The following table reports calculated values of the ionisation energy, mean nearest-neighbour distance, surface energy and band gap for 11 films with (001) faces that contain oxygen, obtained at the PBEsol level in the unnamed plane-wave code.

| crystal | crystal structure | film | ionisation energy (eV) | mean nearest-neighbour distance (Å) | surface energy (J/m²) | band gap (eV) |
|---|---|---|---|---|---|---|
| Cs2O(001) | Pnnm | 10.5 Å | 1.67 | 2.772 | 0.28 | 0.4 |
| Ag2SeO4(001) | Fddd | 15.7 Å | 6.20 | 1.849 | 0.35 | 0.4 |
| GaBiO3(001) | Pcca | 5.0 Å | 5.11 | 2.031 | 0.90 | 2.3 |
| CdO(001) | P4_2/mnm | 7.2 Å | 5.91 | 2.103 | 0.96 | 0.6 |
| ZrTiO4(001) | P2/c | 5.1 Å | 5.98 | 1.934 | 1.10 | 2.7 |
| TiO2(001) | I4_1/amd | 14.3 Å | 6.23 | 1.926 | 1.19 | 1.4 |
| Ga2O3(001) | C2/m | 11.3 Å | 6.83 | 1.849 | 1.22 | 1.1 |
| Ge2SnO6(001) | C2/c | 5.3 Å | 7.08 | 1.787 | 1.23 | 1.3 |
| LiNbO3(001) | C2/c | 4.9 Å | 6.32 | 1.851 | 1.64 | 2.9 |
| HfTiO4(001) | P-42_1m | 12.3 Å | 5.39 | 1.884 | 1.83 | 2.7 |
| HfO2(001) | rutile | 4.8 Å | 4.73 | 1.989 | 2.39 | 2.5 |

In most of these crystals a higher surface energy is matched by a larger band gap, although this holds as a tendency rather than a rule. A counterexample is provided by Ga2O3(001), whose surface energy is higher than that of GaBiO3(001) (1.22 J/m² against 0.90 J/m²) while its band gap is smaller (1.1 eV against 2.3 eV). Another case runs against the tendency. Although the surface energy of Ge2SnO6(001) (1.23 J/m²) is higher than that of ZrTiO4(001) (1.10 J/m²), its band gap, at 1.3 eV, is smaller than the 2.7 eV found for ZrTiO4(001).